Let's start with the table. It holds the Drude plasma energy and formation energy of 11 crystals with the Heusler structure, all computed with PBE in Quantum ESPRESSO 7.5.

```
crystal	Drude plasma energy (eV)	formation energy (eV/atom)
TiTaCu2	3.5	0.0795
Y2ZnHg	3.7	-0.4326
BaSrCd2	3.9	-0.3332
ZrHfRu2	4.1	-0.7182
La2ZnHg	4.2	-0.3919
Sc2CuAg	4.8	-0.2655
Al2NiRu	4.8	-0.6640
Al2NiW	5.6	-0.0082
LiPd2Ge	6.8	-0.5934
LiAl2Ir	7.0	-0.7230
TiTaMo2	7.7	-0.1115
```

The Drude plasma energy is highest for TiTaMo2 (7.7 eV) and lowest for TiTaCu2 (3.5 eV). Knowing the Drude plasma energy of a crystal here doesn't let you guess its formation energy. There is no clear pattern between them.